Here are 9 crystals that contain germanium together with their formation energy, minimum optical phonon frequency and mean nearest-neighbour distance. These values are calculated, not measured: the method is SevenNet-0+D3(BJ), and the program is SevenNet.

| crystal | structure | formation energy (eV/atom) | min. optical phonon at Γ (cm⁻¹) | mean nearest-neighbour distance (Å) |
|---|---|---|---|---|
| HfSi2GeO8 | I-4m2 | -2.6101 | -111 | 1.6994 |
| ZrHfGe2O8 | I-4m2 | -2.6368 | 94 | 1.8203 |
| HfGeO4 | C2/m | -2.6178 | 81 | 1.8496 |
| HfGeO4 | Pc | -2.6789 | 98 | 1.8762 |
| ZrHfGeSnO8 | I-4 | -2.6423 | 40 | 1.9400 |
| Y4HfGe3O14 | R-3m | -2.9630 | 32 | 2.0001 |
| ZrGeO4 | R-3m | -2.2696 | -122 | 2.0465 |
| K2GePbO4 | C2 | -1.6812 | 53 | 2.0834 |
| TiNiGe | half-Heusler | -0.6933 | 200 | 2.4318 |

Plotting mean nearest-neighbour distance against minimum optical phonon frequency for this table would show a scatter without a clear trend.

Look at the signs in the phonon table. Any negative entry is how an imaginary frequency is written, and an imaginary frequency tells us the structure is not stable in this form.